For 6 crystals of three elements, the table lists the elastic constant C11, longitudinal speed of sound, band gap and transverse speed of sound as computed with PBE+D3(BJ). I ran all calculations in the unnamed code. Measured band gaps are usually larger than those obtained with PBE+D3(BJ).

| crystal | C11 (GPa) | longitudinal speed of sound (km/s) | band gap (eV) | transverse speed of sound (km/s) |
|---|---|---|---|---|
| NaBiSe2 (R-3m) | 81.68 | 3.42 | 1.140 | 1.976 |
| SnSb2O6 (R3) | 71.80 | 3.52 | 1.352 | 1.750 |
| CuBiO2 (P4mm) | 136.70 | 3.29 | 0.000 | 1.528 |
| Cd2PCl (R3m) | 65.10 | 3.17 | 0.000 | 1.341 |
| Cd2AsCl (R3m) | 59.65 | 2.88 | 0.000 | 1.191 |
| Au2BrF (I4_1md) | 30.34 | 1.84 | 0.781 | 0.761 |

- At the upper end of the elastic constant C11 values lies CuBiO2 with 136.70 GPa. At the lower end lies Au2BrF with 30.34 GPa.
- In general, the elastic constant C11 is higher where the transverse speed of sound is higher, although the trend is not strict.
- An exception is found for NaBiSe2 and CuBiO2: the transverse speed of sound of NaBiSe2 is higher (1.976 km/s against 1.528 km/s), yet its elastic constant C11 is lower (81.68 GPa against 136.70 GPa).